Calculations with r2SCAN in GPAW 26.7.0 provide the maximum atomic spin moment and gap between filled and empty levels of the 11 point defects in crystals that contain hafnium gathered in the table below.

```
crystal	crystal structure	defect	max. spin moment of an atom (μB)	gap between filled and empty levels (eV)
SrHfFe2O6	R3	Sr vacancy, cell of 39 atoms	3.962	0.92
HfSnO4	P-4m2	V-doped, cell of 24 atoms	0.949	0.87
ZrHfTiGeO8	I-4	Cu interstitial, cell of 25 atoms	0.712	0.23
HfGe2SnO8	I-4	Ge vacancy (site 1 of 2), cell of 23 atoms	0.503	1.36
ZrHfGe2O8	I-4	Ge vacancy (site 2 of 2), cell of 23 atoms	0.502	1.20
Mg2Hf3O8	P6_3mc	Mg vacancy (4-fold site), cell of 25 atoms	0.407	1.05
Hf2GeSnO8	Pmmm	Hf vacancy (site 2 of 3), cell of 23 atoms	0.388	0.00
HfTiO4	P2_12_12	Nb-doped, cell of 24 atoms	0.339	0.00
Hf2Si3C5	R3m	Ta-doped, cell of 30 atoms	0.168	0.00
HfSiO4	I4_1/amd	25% Al	0.095	0.00
HfSi2SnO8	I-4m2	25% In	0.078	0.00
```

The gap between filled and empty levels and the maximum atomic spin moment tend to go together: where the gap between filled and empty levels is larger, the maximum atomic spin moment is mostly larger as well. The tendency does not hold everywhere. Compared with the Sr vacancy in SrHfFe2O6, the Ge vacancy in HfGe2SnO8 has the larger gap between filled and empty levels (1.36 eV against 0.92 eV) but a maximum atomic spin moment that is smaller, 0.503 μB against 3.962 μB.

Another departure occurs between the Ge vacancy in ZrHfGe2O8 and V-doped HfSnO4. Here the Ge vacancy in ZrHfGe2O8 combines the larger gap between filled and empty levels, 1.20 eV as against 0.87 eV, with a maximum atomic spin moment of 0.502 μB that is smaller than that of V-doped HfSnO4 (0.949 μB). Of the crystals listed, the Sr vacancy in SrHfFe2O6 has the largest maximum atomic spin moment, 3.962 μB, and HfSi2SnO8 with 25% In the smallest, at 0.078 μB.